# Minimum direct gaps across crystals that contain tellurium

The table lists the minimum direct gaps of 12 crystals that contain tellurium, calculated with PBEsol in VASP. The calculations start from structures already relaxed with PBE. We obtain the mean atomic mass from the formula, not from the calculations.

| crystal | mean atomic mass (u) | minimum direct gap (eV) |
|---|---|---|
| ZnCdTeSe (R3m) | 96 | 0.52 |
| CdTe (wurtzite) | 120 | 0.54 |
| Zn2Cd3HgTe6 (P3m1) | 120 | 0.18 |
| Cs2TeCl6 (Fm-3m) | 67 | 2.86 |
| LiInTe2 (I-42d) | 94 | 1.33 |
| Nb2Pd3Te8 (Pbam) | 117 | 0.24 |
| GeSnTeS (Cm) | 88 | 0.38 |
| Ge2SnTeSe2 (P3m1) | 92 | 0.41 |
| ZnSnPb4Te6 (P-3m1) | 148 | 0.44 |
| Cd6Te3Se2S (Cm) | 104 | 0.19 |
| Sn2Pb4TeSeS4 (Amm2) | 117 | 0.71 |
| CdPbTeS (R3m) | 120 | 0.82 |

The minimum direct gap peaks at 2.86 eV for Cs2TeCl6 and bottoms out at 0.18 eV for Zn2Cd3HgTe6. The mean atomic mass and the minimum direct gap show no clear relation in this table.